# Shear modulus, c-axis Drude plasma energy, transverse speed of sound and Poisson's ratio for a set of crystals of space group P6_3/mmc

This table summarizes shear modulus, c-axis Drude plasma energy, transverse speed of sound and Poisson's ratio of 8 crystals of space group P6_3/mmc, as computed at the PBEsol level with the unnamed plane-wave code.

| crystal | shear modulus (GPa) | c-axis Drude plasma energy (eV) | transverse speed of sound (km/s) | Poisson's ratio |
|---|---|---|---|---|
| LiLaSi | 42.6 | 1.42 | 3.15 | 0.2068 |
| Ti2In | 53.6 | 4.62 | 2.87 | 0.3000 |
| Y | 26.1 | 3.99 | 2.34 | 0.2426 |
| LaInGe | 33.3 | 2.59 | 2.16 | 0.2792 |
| Ag | 35.4 | 8.99 | 1.82 | 0.3644 |
| LiAuGe | 23.5 | 7.85 | 1.58 | 0.3643 |
| NaIn2 | 11.7 | 7.95 | 1.47 | 0.3174 |
| Au | 26.6 | 8.55 | 1.18 | 0.4275 |

The highest c-axis Drude plasma energy in the table belongs to Ag (8.99 eV), the lowest to LiLaSi (1.42 eV). Crystals with a higher Poisson's ratio tend to have a higher c-axis Drude plasma energy as well. An exception is LaInGe, whose Poisson's ratio of 0.2792 exceeds that of Y (0.2426), yet whose c-axis Drude plasma energy (2.59 eV) is lower than that of Y (3.99 eV).